# Point defects in crystals that contain oxygen: calculated maximum atomic spin moment and gap between filled and empty levels

For 8 point defects in crystals that contain oxygen, the maximum atomic spin moment and gap between filled and empty levels were calculated with optB88-vdW using VASP and are given below. Before these calculations, all structures had been relaxed with r2SCAN.

| crystal | crystal structure | defect | max. spin moment of an atom (μB) | gap between filled and empty levels (eV) |
|---|---|---|---|---|
| PbTiO3 | P4mm | Re-doped, cell of 40 atoms | 2.029 | 0.19 |
| MgSiAs2O8 | Amm2 | As vacancy (site 1 of 2), cell of 23 atoms | 0.769 | 0.00 |
| LiTaO3 | R3c | Se-doped, cell of 40 atoms | 0.416 | 0.00 |
| LiNbO3 | R-3 | Hg-doped, cell of 40 atoms | 0.318 | 0.07 |
| SrWO4 | I4_1/a | P-doped, cell of 24 atoms | 0.311 | 0.40 |
| MgZnO2 | R3m | Zn vacancy, cell of 27 atoms | 0.258 | 0.00 |
| ScNbO4 | P2/c | Ge-doped, cell of 48 atoms | 0.251 | 0.02 |
| HfTiO4 | P2_12_12 | Ga-doped, cell of 24 atoms | 0.162 | 0.00 |

In this table, the gap between filled and empty levels and the maximum atomic spin moment show no clear relation.